# Results for crystals of space group R-3: elastic constant C13 and Debye temperature

This memo covers 12 crystals of space group R-3. For each one the table gives elastic constant C13 and Debye temperature, as calculated with PBE in VASP. One caveat: not all of these crystals are known to be makeable, and calculations of this kind do not settle that. Some are paper-only.

```
crystal    C13 (GPa)  elastic Debye temperature (K)
KBiO3             21                          260.4
BaTiAl2O6         35                          499.2
La2SnPbO6         37                          312.2
La2AlBiO6         58                          341.4
Li6MoO6           60                          621.6
Sc2SnPbO6         63                          423.8
GaIn3O6           64                          428.8
Li2NbBiO6         84                          517.4
Li2NbSbO6        100                          661.6
SiSn3O8          103                          604.8
Li2WGeO6         107                          644.4
W3MoO12          128                          588.1
```

Sorting by Debye temperature mostly sorts by elastic constant C13 as well: crystals with a higher Debye temperature generally show a higher elastic constant C13. Li6MoO6 goes against this: its Debye temperature is higher than that of Li2NbBiO6 (621.6 K against 517.4 K), yet its elastic constant C13 is lower (60 GPa against 84 GPa).